The table lists minimum optical phonon frequency, density, maximum zone-centre phonon frequency without LO shift and formation energy for 10 crystals of space group R3m that contain antimony. I calculated every value with PBE, running VASP.

```
crystal       min. optical phonon at Γ (cm⁻¹)  density (g/cm³)  max. phonon at Γ, no LO shift (cm⁻¹)  formation energy (eV/atom)
TiPbSb2                                  22.9             5.65                                 254.4                        0.13
InBSbP                                   64.7             5.17                                 664.7                        0.12
AlSbPN                                  113.4             4.27                                 582.4                       −0.02
AlSbAs2                                  36.7             4.17                                 369.1                       −0.06
AlGa2In2Sb5                              26.4             5.11                                 301.3                       −0.12
Ga3InSb4                                 30.8             5.32                                 203.5                       −0.13
Al3InSb4                                 34.2             4.47                                 312.2                       −0.14
Ga2In3Sb2As3                             27.9             5.29                                 237.6                       −0.18
Al3GaSb3As                               41.8             4.31                                 340.5                       −0.22
LuScBiSb                                 91.5             8.22                                 206.5                       −0.84
```

Crystals with a higher maximum zone-centre phonon frequency without LO shift mostly have a lower density, though not in every case. Against this, InBSbP has a higher maximum zone-centre phonon frequency without LO shift than Al3GaSb3As (664.7 cm⁻¹ against 340.5 cm⁻¹), while its density is higher: 5.17 g/cm³ against 4.31 g/cm³. Take Ga3InSb4 and LuScBiSb. Their maximum zone-centre phonon frequency without LO shift is almost equal (203.5 cm⁻¹ against 206.5 cm⁻¹), while their density differs clearly (5.32 g/cm³ against 8.22 g/cm³).